# Formation energy and lattice parameter a of crystals of space group R-3m that contain selenium

I calculated the formation energy and lattice parameter a of 6 crystals of space group R-3m that contain selenium with PET-MAD-S 1.6+D3(BJ) in UPET, and the results are in the table below.

| crystal | formation energy (eV/atom) | a (Å) |
|---|---|---|
| Bi2Te2Se | -0.3643 | 4.30 |
| Bi2TeSe2 | -0.3659 | 4.24 |
| La2SeCl2F2 | -3.4026 | 4.21 |
| Sb2Te2Se | -0.2176 | 4.20 |
| Sb2Se3 | -0.2854 | 4.04 |
| ZnBi2Se4 | -0.4759 | 4.02 |

Comparing the lattice parameter a with the formation energy, there is no clear relation between them for this set of crystals. The 3 crystals that contain tellurium have a mean lattice parameter a of 4.25 Å, the others one of 4.09 Å.